Table of mean nearest-neighbour distance, layer spacing and interlayer binding energy for sheets that contain sulfur

For 11 sheets that contain sulfur we computed the mean nearest-neighbour distance, layer spacing and interlayer binding energy at the PET-MAD-S 1.6+D3(BJ) level in UPET. The results are given in the following table.

<table>
<tr><th>crystal</th><th>form</th><th>mean nearest-neighbour distance (Å)</th><th>layer spacing (Å)</th><th>binding energy of the two layers (J/m²)</th></tr>
<tr><td>As2Te2S</td><td>turned 180°, Te over S</td><td>2.7575</td><td>9.81</td><td>0.341</td></tr>
<tr><td>BiSbS3</td><td>parallel, S over S</td><td>2.7269</td><td>10.10</td><td>0.169</td></tr>
<tr><td>SnSeS</td><td>parallel, Se over Se</td><td>2.6285</td><td>6.05</td><td>0.280</td></tr>
<tr><td>GaSbSe2S</td><td>turned 180°, Se over S</td><td>2.6195</td><td>9.94</td><td>0.212</td></tr>
<tr><td>ZrSeS</td><td>turned 180°, Se over S</td><td>2.6075</td><td>6.54</td><td>0.236</td></tr>
<tr><td>In2SeS</td><td>turned 180°, Se over a hollow</td><td>2.5842</td><td>8.19</td><td>0.286</td></tr>
<tr><td>ZrS2</td><td>turned 180°, S over Zr</td><td>2.5672</td><td>5.86</td><td>0.324</td></tr>
<tr><td>HfS2</td><td>turned 180°, S over Hf</td><td>2.5422</td><td>5.93</td><td>0.312</td></tr>
<tr><td>WS2</td><td>turned 180°, S over a hollow</td><td>2.4081</td><td>6.12</td><td>0.489</td></tr>
<tr><td>MoS2</td><td>parallel, S over a hollow</td><td>2.4040</td><td>6.16</td><td>0.441</td></tr>
<tr><td>PtS2</td><td>turned 180°, S over a deeper S</td><td>2.3874</td><td>5.25</td><td>0.471</td></tr>
</table>

On the whole, the interlayer binding energy goes down as the mean nearest-neighbour distance goes up: where the mean nearest-neighbour distance is larger, the interlayer binding energy is mostly lower. For As2Te2S against ZrSeS it works the other way: the larger mean nearest-neighbour distance belongs to As2Te2S (2.7575 Å against 2.6075 Å), but the interlayer binding energy of As2Te2S is higher (0.341 J/m² against 0.236 J/m²). Of all the crystals listed, WS2 has the highest interlayer binding energy at 0.489 J/m², while BiSbS3 has the lowest at 0.169 J/m². If we take only the 4 crystals that contain selenium, the mean interlayer binding energy is 0.254 J/m². For the rest it is 0.364 J/m².